We calculated the distance to the site's neighbours, substitution energy and maximum gap near the Fermi level of 8 point defects in crystals that contain indium. The method was PBEsol, and the program was VASP 6.6.1. The results are in the table.

<table>
<tr><th>crystal</th><th>crystal structure</th><th>defect</th><th>mean distance to neighbours (Å)</th><th>substitution energy (eV)</th><th>max. gap near the Fermi level (eV)</th></tr>
<tr><td>Al3GaIn2N6</td><td>Cm</td><td>Zn-doped, cell of 36 atoms</td><td>2.03</td><td>1.148</td><td>1.72</td></tr>
<tr><td>AlInAs2</td><td>P-4m2</td><td>Sn-doped, cell of 32 atoms</td><td>2.67</td><td>1.726</td><td>0.28</td></tr>
<tr><td>InAlN2</td><td>R3m</td><td>O-doped, cell of 28 atoms</td><td>2.09</td><td>-2.111</td><td>0.71</td></tr>
<tr><td>ScGa2InO6</td><td>R3</td><td>Zn-doped, cell of 40 atoms</td><td>2.16</td><td>2.253</td><td>2.94</td></tr>
<tr><td>InAlSb2</td><td>P-4m2</td><td>Te-doped, cell of 32 atoms</td><td>2.85</td><td>0.325</td><td>0.36</td></tr>
<tr><td>Al2GaInO6</td><td>P-3m1</td><td>Sn-doped, cell of 40 atoms</td><td>2.03</td><td>5.849</td><td>1.91</td></tr>
<tr><td>GaIn3P4</td><td>Pmm2</td><td>Mg-doped, +1.5% biaxial strain in the (001) plane, cell of 32 atoms</td><td>2.53</td><td>0.093</td><td>0.79</td></tr>
<tr><td>Al2InAs3</td><td>P3m1</td><td>Sn-doped, −1% biaxial strain in the (0001) plane, cell of 24 atoms</td><td>2.64</td><td>1.471</td><td>0.26</td></tr>
</table>

The maximum gap near the Fermi level ranged from 0.26 eV for Sn-doped Al2InAs3 to 2.94 eV for Zn-doped ScGa2InO6. Distance to the site's neighbours and maximum gap near the Fermi level tended to move in opposite directions. A larger distance to the site's neighbours usually came with a smaller maximum gap near the Fermi level.

An exception appeared with Zn-doped ScGa2InO6. Its distance to the site's neighbours of 2.16 Å exceeded the 2.03 Å of Zn-doped Al3GaIn2N6. Its maximum gap near the Fermi level of 2.94 eV was nonetheless larger than that of Zn-doped Al3GaIn2N6, which was 1.72 eV. Among the crystals that contain gallium, 4 in all, the maximum gap near the Fermi level averaged 1.84 eV. The remaining crystals averaged 0.40 eV. All defects were neutral. Atoms were exchanged with the pure elements to get the energies.